Using the unnamed code and r2SCAN, we calculated the density and mean nearest-neighbour distance for 18 crystals that contain boron, and the table shows the results. The mean atomic mass is not a calculated result. It follows directly from each crystal's formula.

```
crystal,density (g/cm³),mean nearest-neighbour distance (Å),mean atomic mass (u)
B4PN3 (P3m1),3.3,1.61,15
ScBO3 (R-3c),3.4,1.53,21
ScVB2O6 (R-3),3.7,1.52,21
ScGaB2O6 (R-3),4.2,1.51,23
B4AsP3 (R3m),3.6,1.97,26
ScInB2O6 (R-3),4.5,1.53,28
BaB6 (Pm-3m),4.3,1.95,29
LuScB2O6 (R-3),5.3,1.54,34
RuB2 (Pmmn),7.6,1.93,41
LuBO3 (R-3c),6.9,1.55,47
AlBAs2 (P3m1),4.3,2.21,47
MoB (I4_1/amd),8.6,2.09,53
In2BAsP2 (Cm),5.0,2.21,63
ReMoB2 (I-4m2),12.4,2.08,76
ReMoB2 (P2/c),12.4,2.07,76
ReB (I4_1/amd),16.2,2.02,99
In6BSb7 (R3),5.7,2.64,111
Pt4B (R-3m),18.6,2.27,158
```

Crystals with a higher mean atomic mass tend to have a higher density as well, though not in every case. Compare In2BAsP2 with RuB2. In2BAsP2 has a higher mean atomic mass, 63 u against 41 u, and still its density, at 5.0 g/cm³, is lower than that of RuB2, at 7.6 g/cm³. In2BAsP2 is the less dense of the two even though its atoms are heavier. The reason is that they take up more room: 21.0 Å³ per atom against 9.0 Å³ for RuB2. Density is mean atomic mass divided by volume per atom, so the extra volume more than cancels the extra mass.